Results for crystals that contain fluorine: maximum atomic spin moment and band gap on the k-point mesh

Listed below are 6 crystals that contain fluorine together with their maximum atomic spin moment and band gap on the k-point mesh. These quantities were computed with PBE+U, and the calculations were run in VASP 6.6.1. Zero stands for any gap under 0.1 eV.

<table>
<tr><th>crystal</th><th>structure</th><th>max. spin moment of an atom (μB)</th><th>gap on the k-point mesh (eV)</th></tr>
<tr><td>Rb2KMn3F9</td><td>P6_3/mmc</td><td>4.7</td><td>3.94</td></tr>
<tr><td>K2MnFeF6</td><td>P2_1/m</td><td>4.7</td><td>3.42</td></tr>
<tr><td>LiFeCoF6</td><td>P321</td><td>4.4</td><td>2.59</td></tr>
<tr><td>CoWO3F</td><td>P2_1/c</td><td>2.7</td><td>2.08</td></tr>
<tr><td>Li6VMn2F18</td><td>P321</td><td>3.0</td><td>1.70</td></tr>
<tr><td>Cs2Ni2O3F2</td><td>C2/m</td><td>2.0</td><td>1.53</td></tr>
</table>

- Crystals with a larger maximum atomic spin moment generally have a larger band gap on the k-point mesh as well, although the relation is not strict.
- Li6VMn2F18 and CoWO3F do not follow the tendency. The maximum atomic spin moment is 3.0 μB for Li6VMn2F18 and 2.7 μB for CoWO3F, so larger for Li6VMn2F18, while the band gap on the k-point mesh of Li6VMn2F18 (1.70 eV) is smaller than that of CoWO3F (2.08 eV).
- A comparison of averages gives a mean maximum atomic spin moment of 4.1 μB for the 3 crystals that contain manganese, against 3.0 μB for all other entries.